Log entry: volume per atom and minimum direct gap of crystals of four elements

For 10 crystals of four elements I ran vdW-DF calculations in SIESTA 5.4.2 to get the volume per atom and minimum direct gap. The values are in the table. I took the mean atomic mass from the formula, not from the calculations.

```json
[
  {"crystal": "Mg6ZnCdO8", "structure": "C2/m", "mean atomic mass (u)": 28, "volume per atom (Å³)": 10.63, "minimum direct gap (eV)": 2.6},
  {"crystal": "Sc3AlGaN5", "structure": "Cm", "mean atomic mass (u)": 30, "volume per atom (Å³)": 10.98, "minimum direct gap (eV)": 1.6},
  {"crystal": "Li2TaNbO6", "structure": "R-3", "mean atomic mass (u)": 38, "volume per atom (Å³)": 11.16, "minimum direct gap (eV)": 2.8},
  {"crystal": "Mg2ZnCdO4", "structure": "R3m", "mean atomic mass (u)": 36, "volume per atom (Å³)": 11.17, "minimum direct gap (eV)": 1.5},
  {"crystal": "ZrHfTi2O8", "structure": "C222", "mean atomic mass (u)": 41, "volume per atom (Å³)": 13.40, "minimum direct gap (eV)": 2.1},
  {"crystal": "KLaHf2O6", "structure": "I-42m", "mean atomic mass (u)": 63, "volume per atom (Å³)": 14.28, "minimum direct gap (eV)": 3.7},
  {"crystal": "CaVAsO6", "structure": "Cm", "mean atomic mass (u)": 29, "volume per atom (Å³)": 15.05, "minimum direct gap (eV)": 2.2},
  {"crystal": "Ba2CaWO6", "structure": "I4/m", "mean atomic mass (u)": 59, "volume per atom (Å³)": 15.72, "minimum direct gap (eV)": 2.8},
  {"crystal": "CsRbGeF6", "structure": "P3m1", "mean atomic mass (u)": 45, "volume per atom (Å³)": 18.36, "minimum direct gap (eV)": 5.3},
  {"crystal": "Cd5TeSeS3", "structure": "Imm2", "mean atomic mass (u)": 86, "volume per atom (Å³)": 29.68, "minimum direct gap (eV)": 0.4}
]
```

On the whole the volume per atom goes up with the mean atomic mass, with some exceptions. Compare Li2TaNbO6 and CaVAsO6. The mean atomic mass of Li2TaNbO6 is higher (38 u against 29 u), and still its volume per atom is smaller (11.16 Å³ against 15.05 Å³). The volume per atom of Cd5TeSeS3, 29.68 Å³, is the largest volume per atom here, while that of Mg6ZnCdO8, 10.63 Å³, is the smallest volume per atom. Taking only the 7 crystals that contain oxygen, I get a mean volume per atom of 13.06 Å³. The others give 19.67 Å³.